This table lists the effective electron mass and band gap of 12 crystals that contain strontium, calculated with r2SCAN in Quantum ESPRESSO. The crystal structures were relaxed with PBE before these calculations. The mean atomic mass is taken from the formula rather than from the calculations.

\begin{tabular}{lrrrr}
\hline
crystal & structure & electron mass (mₑ) & mean atomic mass (u) & band gap (eV) \\
\hline
Sr2H3I & P-3m1 & 0.57 & 50.86 & 2.628 \\
SrLi2MgP2O8 & P-3 & 0.47 & 22.55 & 6.327 \\
SrTiO3 & cubic perovskite & 0.62 & 36.70 & 2.331 \\
BaSrZr2O6 & P4/mmm & 0.52 & 50.34 & 3.798 \\
RbSrLaWO6 & F-43m & 0.69 & 59.18 & 2.619 \\
KSrCl3 & P4/mbm & 0.46 & 46.61 & 5.315 \\
SrHBr & P4/nmm & 0.54 & 56.18 & 4.350 \\
SrHfO3 & P4mm & 0.59 & 62.82 & 3.999 \\
BaSrLiReO6 & F-43m & 1.05 & 51.41 & 2.132 \\
KSrBr3 & P4/mbm & 0.39 & 73.29 & 4.505 \\
Sr2H2BrCl & P4mm & 0.56 & 48.77 & 4.624 \\
Ba2SrTi3O9 & P4mm & 0.68 & 43.32 & 2.325 \\
\hline
\end{tabular}

The effective electron mass ranges from 0.39 mₑ for KSrBr3 up to 1.05 mₑ for BaSrLiReO6. On the whole, a larger band gap goes along with a smaller effective electron mass in this table. Compare SrLi2MgP2O8 with KSrBr3. Although the band gap of SrLi2MgP2O8 is larger (6.327 eV against 4.505 eV), its effective electron mass is larger, at 0.47 mₑ against 0.39 mₑ. The 3 crystals that contain barium have a mean effective electron mass of 0.75 mₑ, the others one of 0.54 mₑ.